### Table of Debye temperature and volume per atom for crystals that contain arsenic

The Debye temperature and volume per atom given here for 9 crystals that contain arsenic were calculated, with PET-MAD-S 1.6 as the method and UPET as the code.

| crystal | elastic Debye temperature (K) | volume per atom (Å³) |
|---|---|---|
| AlInBiAs (P3m1) | 214 | 30.3 |
| MgIn2SnAs4 (P1) | 235 | 28.1 |
| In5As2P3 (C2) | 259 | 26.8 |
| Ba2Li2AsP (Pmm2) | 265 | 26.3 |
| AlGa2In4As7 (C2) | 274 | 25.9 |
| Al5GaSb2As4 (Pmm2) | 330 | 24.9 |
| Mg3SbAs (C2/m) | 266 | 23.7 |
| TaAs (I4_1md) | 350 | 17.3 |
| NaAsNF (R3m) | 379 | 12.8 |

The largest volume per atom belongs to AlInBiAs, at 30.3 Å³. The smallest belongs to NaAsNF, at 12.8 Å³. As a rule, the Debye temperature tends to be lower where the volume per atom is larger. An example that does not fit is AlGa2In4As7, whose volume per atom (25.9 Å³) is larger than that of Mg3SbAs (23.7 Å³), although its Debye temperature (274 K) is higher than that of Mg3SbAs (266 K). For the 4 entries that contain indium, the volume per atom averages 27.8 Å³. The remaining entries average 21.0 Å³.